# Single layers that contain tellurium: density of states near the Fermi level and in-plane Young's modulus

Here are 6 single layers that contain tellurium. Their density of states near the Fermi level and in-plane Young's modulus were calculated with PBEsol in VASP 6.6.1.

```
crystal   DOS within 0.2 eV of the Fermi level (states/eV per atom)  in-plane Young's modulus (N/m)
NbMoTe4                                                        0.75                           41.82
TaMoTe4                                                        0.73                           60.20
Ga2Te3                                                         0.45                           46.22
In2Te3                                                         0.40                           51.10
Ta2SiTe2                                                       0.28                          120.61
WMoTe4                                                         0.19                           91.63
```

Where the in-plane Young's modulus is higher, the density of states near the Fermi level is mostly lower. TaMoTe4 and Ga2Te3 go against this: TaMoTe4 has the higher in-plane Young's modulus (60.20 N/m vs 46.22 N/m), yet its density of states near the Fermi level is higher (0.73 states/eV per atom vs 0.45 states/eV per atom).